This table collects 11 crystals that contain copper together with their formation energy and density of states near the Fermi level. The values come from calculations with PBE, run in GPAW. The mean atomic mass in the table is not a result of the calculations. It follows directly from the chemical formula.

\begin{tabular}{lrrrr}
\hline
crystal & structure & mean atomic mass (u) & formation energy (eV/atom) & DOS within 0.2 eV of the Fermi level (states/eV per atom) \\
\hline
Cu3Ag3Sn2 & Pmm2 & 94.0 & 0.053 & 0.29 \\
TiAlCoCu & Pmmm & 49.3 & -0.322 & 0.80 \\
Co2CuAg & P3m1 & 72.3 & 0.207 & 0.57 \\
Al2Cu3Ru3 & R-3m & 68.5 & -0.049 & 0.69 \\
BeCu2 & cubic Laves & 45.4 & 0.360 & 0.49 \\
Cu3Pd3Sn2 & R3m & 93.4 & -0.255 & 0.34 \\
Cu2AuAsTe4 & P-42m & 113.7 & -0.023 & 0.57 \\
CuPd2Sn & P3m1 & 98.8 & 0.017 & 0.47 \\
GaCuBTe4 & I-4 & 93.5 & -0.023 & 0.39 \\
TiTaCuRu & P4mm & 98.4 & -0.244 & 0.59 \\
TiAl4Cu & Amm2 & 36.6 & -0.274 & 0.34 \\
\hline
\end{tabular}

In this table, the mean atomic mass and the formation energy are not related in any clear way. The mean atomic mass is almost equal for Cu3Ag3Sn2 (94.0 u) and Cu3Pd3Sn2 (93.4 u). Their formation energy, however, differs clearly, with 0.053 eV/atom for Cu3Ag3Sn2 and -0.255 eV/atom for Cu3Pd3Sn2. Averaged over the 3 crystals that contain titanium, the formation energy is -0.280 eV/atom. Over all the others, it is 0.036 eV/atom. Of all the crystals in the table, BeCu2 has the highest formation energy, 0.360 eV/atom, and TiAlCoCu has the lowest, -0.322 eV/atom. A word of caution: whether all of these crystals can be made is not something these calculations can show. Some of them are only on paper.